Below are calculated bulk modulus, volume per atom, estimated Vickers hardness and transverse speed of sound for 10 crystals of three elements. The calculations used PBE+D3 and ran in SIESTA 5.4.2.

```
crystal           bulk modulus (GPa)  volume per atom (Å³)  estimated Vickers hardness (GPa)  transverse speed of sound (km/s)
AlIn2N3 (I-4m2)                  142                 14.01                              9.42                             3.253
Ga4AsP3 (P-43m)                   78                 21.50                              7.48                             3.389
Ga4As3P (P-43m)                   73                 22.88                              6.75                             3.035
Al3As2P (Imm2)                    75                 22.46                              6.44                             3.637
Ga3SbP2 (I-4m2)                   64                 23.55                              5.99                             2.931
Ga3SbAs2 (I-4m2)                  58                 25.64                              5.40                             2.626
AlInAs2 (P-4m2)                   62                 26.18                              4.87                             2.641
Al3GaSb4 (P-43m)                  53                 29.84                              4.67                             2.641
AlGa3Sb4 (P-43m)                  51                 29.78                              4.62                             2.464
AlIn2Sb3 (I-4m2)                  45                 33.83                              3.50                             2.133
```

At the top for bulk modulus stands AlIn2N3, with 142 GPa. At the bottom stands AlIn2Sb3, with 45 GPa. Crystals with a larger volume per atom mostly have a lower bulk modulus. The rule is not strict, though. AlInAs2 and Ga3SbAs2 go against the trend. The volume per atom is 26.18 Å³ for AlInAs2 and 25.64 Å³ for Ga3SbAs2. But the bulk modulus is 62 GPa for AlInAs2 and 58 GPa for Ga3SbAs2, so it is higher for AlInAs2. 5 crystals in the table contain antimony. Their mean bulk modulus is 54 GPa. For the rest, it is 86 GPa.